# Shear modulus and elastic constant C44 for crystals that contain scandium

10 crystals that contain scandium, each with its shear modulus and elastic constant C44. The numbers come from my r2SCAN calculations in the unnamed code.

| crystal | shear modulus (GPa) | C44 (GPa) |
|---|---|---|
| YSc4N5 (I4/m) | 154 | 162.12 |
| LaScAl2O6 (P-3m1) | 72 | 126.63 |
| LaSc2N3 (P-3m1) | 109 | 112.51 |
| Sc3GaN4 (R-3m) | 130 | 112.41 |
| Y3Sc2InN6 (P3m1) | 120 | 109.85 |
| ScAl2GaO6 (R3) | 112 | 102.50 |
| LuSc2AlO6 (R3) | 90 | 93.44 |
| ScInN2 (P3m1) | 47 | 62.65 |
| MgSc (CsCl type) | 33 | 60.00 |
| ScAgS2 (P3m1) | 21 | 10.36 |

Where the elastic constant C44 is higher, the shear modulus is mostly higher as well. Compare LaScAl2O6 and Y3Sc2InN6. The elastic constant C44 of LaScAl2O6 is higher (126.63 GPa against 109.85 GPa), but its shear modulus, 72 GPa, is lower than that of Y3Sc2InN6, 120 GPa. The elastic constant C44 ranges from 10.36 GPa for ScAgS2 to 162.12 GPa for YSc4N5.